# Table of minimum direct gaps for crystals that contain aluminium

Below are the minimum direct gaps of 7 crystals that contain aluminium. These were computed, not measured. We used RPBE+D3 as run in PySCF 2.15.1. We did not relax the structures here. That had been done earlier with PBEsol. No calculation was needed for the mean atomic mass. The formula fixed it.

```
crystal,mean atomic mass (u),minimum direct gap (eV)
AlBN2 (P-4m2),16.5,3.126
Al4AsP3 (Cm),34.5,1.850
Al2AsP (P-4m2),40.0,1.626
InAlN2 (P3m1),42.5,1.093
InAlSb2 (F-43m),96.3,0.582
InAlSb2 (P-4m2),96.3,0.626
InAlSb2 (R3m),96.3,0.528
```

AlBN2 had the largest minimum direct gap in the table, 3.126 eV. InAlSb2 (R3m) had the smallest, 0.528 eV. We saw a tendency in the table. Where the mean atomic mass was higher, the minimum direct gap was mostly smaller.